I calculated the estimated Vickers hardness and bulk modulus of 9 crystals of space group Cm with PBEsol, using GPAW, and put the results in the table below.

```
crystal	estimated Vickers hardness (GPa)	bulk modulus (GPa)
Al6AsP5	6.71	84.36
SiGe	8.41	81.86
Al6As5P	6.08	74.67
Si2Ge3Sn	7.03	70.69
SiGe11	7.50	70.67
Al2InSbP2	5.29	68.39
AlGa3SbAs3	5.71	65.77
AlIn2Sb2P	4.10	54.46
Al2GaInSb4	4.12	49.70
```

The bulk modulus ranges from 49.70 GPa for Al2GaInSb4 up to 84.36 GPa for Al6AsP5. I see a tendency for a higher estimated Vickers hardness to come with a higher bulk modulus, with a few entries that don't follow it.

One case that doesn't fit is SiGe11 compared with Al6AsP5. The estimated Vickers hardness of SiGe11 is 7.50 GPa and that of Al6AsP5 is 6.71 GPa, but the bulk modulus of SiGe11 (70.67 GPa) is lower than the 84.36 GPa of Al6AsP5. The mean bulk modulus is 57.52 GPa among the 3 crystals that contain indium, against 74.67 GPa among those that don't.